Table of density of states near the Fermi level, Fermi velocity and mean nearest-neighbour distance for crystals that contain silver

We calculate the density of states near the Fermi level, Fermi velocity and mean nearest-neighbour distance of 17 crystals that contain silver with LDA, using SIESTA, and collect the results in the table below. We take the mean atomic mass from the formula, not from the calculations.

| crystal | mean atomic mass (u) | DOS within 0.2 eV of the Fermi level (states/eV per atom) | mean Fermi velocity (×10⁵ m/s) | mean nearest-neighbour distance (Å) |
|---|---|---|---|---|
| Al2CoAg (P4/mmm) | 55 | 0.57 | 4.24 | 2.5156 |
| NiCu2Ag (I-4m2) | 73 | 0.46 | 5.94 | 2.5659 |
| AgMo (Cmmm) | 102 | 0.67 | 5.79 | 2.6237 |
| AgRh (P3m1) | 105 | 1.04 | 3.45 | 2.6613 |
| AgPtMo2 (Pmm2) | 124 | 0.59 | 3.79 | 2.6992 |
| AgPt (Pmmn) | 151 | 0.38 | 8.06 | 2.7185 |
| Ag3Pd (P-6m2) | 108 | 0.34 | 8.99 | 2.7802 |
| AgW3 (Cu3Au type) | 165 | 0.53 | 6.56 | 2.7884 |
| LiAg2Sn (Heusler) | 85 | 0.22 | 12.50 | 2.8065 |
| MgCdAg2 (Heusler) | 88 | 0.25 | 14.12 | 2.8182 |
| HfAg (P4/nmm) | 143 | 0.49 | 5.13 | 2.8225 |
| Al3Ag (I4/mmm) | 47 | 0.32 | 13.44 | 2.8310 |
| AgAu2 (Immm) | 167 | 0.25 | 12.68 | 2.8401 |
| Mg2CdAg (Heusler) | 67 | 0.26 | 13.00 | 2.8668 |
| YInAg2 (Heusler) | 105 | 0.33 | 7.40 | 2.9476 |
| In2Ag (C2/m) | 113 | 0.36 | 11.33 | 3.0293 |
| In3Ag (I4/mmm) | 113 | 0.40 | 13.06 | 3.1300 |

Of all crystals in the table, AgRh has the highest density of states near the Fermi level (1.04 states/eV per atom) and LiAg2Sn the lowest (0.22 states/eV per atom). The table shows a tendency for Fermi velocity to fall where density of states near the Fermi level rises. The tendency does not hold for Al3Ag and LiAg2Sn. With 0.32 states/eV per atom against 0.22 states/eV per atom, Al3Ag has the higher density of states near the Fermi level, yet its Fermi velocity (13.44 ×10⁵ m/s) is higher than that of LiAg2Sn (12.50 ×10⁵ m/s).